Films that contain magnesium: electron affinity, ionisation energy and minimum direct gap

The table lists electron affinity, ionisation energy and minimum direct gap for 8 films that contain magnesium. All values were calculated with HSE06@PBE in GPAW. Before these calculations, the structures had been relaxed with PBEsol.

```
crystal          crystal structure                   film  electron affinity (eV)  ionisation energy (eV)  minimum direct gap (eV)
Mg3H2I2Cl2(100)                  –  7 Å, I at the surface                     2.8                   6.223                    3.375
MgCdTe2(110)                 I-42d                  4.6 Å                     3.0                   6.098                    3.111
MgO(110)                 rock salt                 10.4 Å                     2.3                   5.976                    3.684
MgBeO2(11-20)                 P3m1                 13.5 Å                     1.5                   6.530                    5.039
MgGeAs2(010)                Pna2_1                 12.6 Å                     3.9                   5.576                    1.992
CaMg2Sb2(0001)               P-3m1                 14.9 Å                     2.3                   4.205                    2.348
MgCd2S3(11-20)                P3m1                  8.2 Å                     3.7                   6.848                    3.101
CaMgO2(10-10)                 R-3m                  5.5 Å                     2.0                   5.770                    3.768
```

Where the minimum direct gap is larger, the electron affinity is mostly smaller. Compare MgCdTe2(110) and CaMg2Sb2(0001). For MgCdTe2(110), the minimum direct gap is 3.111 eV, for CaMg2Sb2(0001) it is 2.348 eV. So the minimum direct gap of MgCdTe2(110) is larger. But the electron affinity of MgCdTe2(110), 3.0 eV, is larger than that of CaMg2Sb2(0001), 2.3 eV. Split the table by whether the crystals contain oxygen. The 3 that do have a mean minimum direct gap of 4.164 eV. The others have a mean of 2.785 eV. The minimum direct gap is largest for MgBeO2(11-20) (5.039 eV) and smallest for MgGeAs2(010) (1.992 eV).